## Results for films with (010) faces: mean nearest-neighbour distance, surface energy and minimum direct gap

The table lists the mean nearest-neighbour distance, surface energy and minimum direct gap of 8 films with (010) faces, calculated with r2SCAN in the unnamed code.

```
crystal           crystal structure   film  mean nearest-neighbour distance (Å)  surface energy (J/m²)  minimum direct gap (eV)
YCN(010)                       C2/m  7.4 Å                                 1.65                    1.3                      0.6
Sc2InN3(010)                   Immm  4.6 Å                                 2.19                    1.1                      2.0
FeAsSe(010)                  P2_1/c  5.8 Å                                 2.29                    1.1                      0.4
YSc2In2N5(010)                 Imm2  6.9 Å                                 2.27                    1.1                      1.2
In5Sb2AsP2(010)                  Cm  6.5 Å                                 2.62                    0.6                      0.8
SrAgBiSe3(010)               P2_1/m  8.4 Å                                 2.73                    0.5                      1.6
Sc2Ge2Te4Se(010)                 Cm  8.6 Å                                 2.70                    0.2                      1.4
ZnCdTe2(010)                     Cm  4.4 Å                                 2.62                    0.2                      2.6
```

Sorting by mean nearest-neighbour distance roughly reverses the order by surface energy: a larger mean nearest-neighbour distance mostly goes with a lower surface energy. An exception appears with SrAgBiSe3(010), whose mean nearest-neighbour distance of 2.73 Å exceeds that of ZnCdTe2(010) (2.62 Å). Its surface energy, 0.5 J/m², is nevertheless higher than that of ZnCdTe2(010), 0.2 J/m². The 3 crystals that contain nitrogen have a mean surface energy of 1.2 J/m², the others one of 0.5 J/m².